**Calculated density of states near the Fermi level and work function of films that contain silicon**

I ran LDA calculations in VASP for 13 films that contain silicon, and the table below gives the density of states near the Fermi level and work function that came out of them.

```
crystal          crystal structure                    film  DOS within 0.2 eV of the Fermi level (states/eV per atom)  work function (eV)
TiVCo2Si2(010)              P2_1/m                   5.4 Å                                                       1.25                 4.9
Hf2Si(101)                  I4/mcm                   6.0 Å                                                       0.95                 3.7
LaSi(001)                     Pnma                  11.9 Å                                                       0.93                 3.4
TiSi(001)                     Pnma                   9.9 Å                                                       0.84                 4.3
Ta2Si(101)                  I4/mcm                   9.7 Å                                                       0.82                 4.3
TiTaSi4(001)                     –  8 Å, Ta at the surface                                                       0.71                 4.4
MoSiAs(001)                      –  8 Å, As at the surface                                                       0.70                 4.9
Ti2TaSi6(100)                    –  7 Å, Ta at the surface                                                       0.64                 4.4
CoSi2(111)                fluorite                   6.1 Å                                                       0.55                 5.3
Co2NiSi6(11-20)              P-3m1                   3.8 Å                                                       0.48                 5.0
W3Si4Ge2(100)                 C2/m                  17.8 Å                                                       0.32                 4.9
Si2GeC(11-20)                  R3m                   5.0 Å                                                       0.30                 5.1
RuSi(110)                CsCl type                  12.3 Å                                                       0.30                 5.2
```

No crystal in the table has a work function above that of CoSi2(111), which is 5.3 eV, or below that of LaSi(001), which is 3.4 eV. The density of states near the Fermi level and the work function broadly run against each other here, so that a higher density of states near the Fermi level usually comes with a smaller work function. An example that does not follow the pattern is TiVCo2Si2(010), whose density of states near the Fermi level of 1.25 states/eV per atom exceeds the 0.82 states/eV per atom of Ta2Si(101), while the work function of TiVCo2Si2(010) (4.9 eV) is larger than that of Ta2Si(101) (4.3 eV). The 3 crystals that contain cobalt have a mean work function of 5.1 eV, while the others average 4.5 eV.